Using PBEsol in VASP, we calculated the mean nearest-neighbour distance and linear thermal expansion coefficient at 300 K of 8 crystals of space group P4/mmm, and the results are collected in the table below.

```
crystal  mean nearest-neighbour distance (Å)  linear thermal expansion at 300 K (×10⁻⁶/K)
ScAl2In                                 2.96                                           15
Y2CuIr                                  2.94                                           11
TaAu                                    2.87                                            9
Mg4SiSn                                 2.80                                           15
AuPt                                    2.78                                           11
InPt5P                                  2.53                                           10
HfTiCN                                  2.20                                            6
TiNbC2                                  2.19                                            5
```

Of all the crystals here, ScAl2In has the largest mean nearest-neighbour distance, at 2.96 Å, and TiNbC2 the smallest mean nearest-neighbour distance, at 2.19 Å. As a loose trend, the mean nearest-neighbour distance is larger in those crystals whose linear thermal expansion coefficient at 300 K is larger. The comparison of Mg4SiSn with Y2CuIr goes against the trend. With 15 ×10⁻⁶/K to 11 ×10⁻⁶/K, Mg4SiSn has the larger linear thermal expansion coefficient at 300 K, but with 2.80 Å to 2.94 Å, its mean nearest-neighbour distance is the smaller of the two. A further exception comes from AuPt and TaAu. The linear thermal expansion coefficient at 300 K of AuPt is larger, 11 ×10⁻⁶/K compared with 9 ×10⁻⁶/K, but its mean nearest-neighbour distance of 2.78 Å is smaller than the 2.87 Å found for TaAu.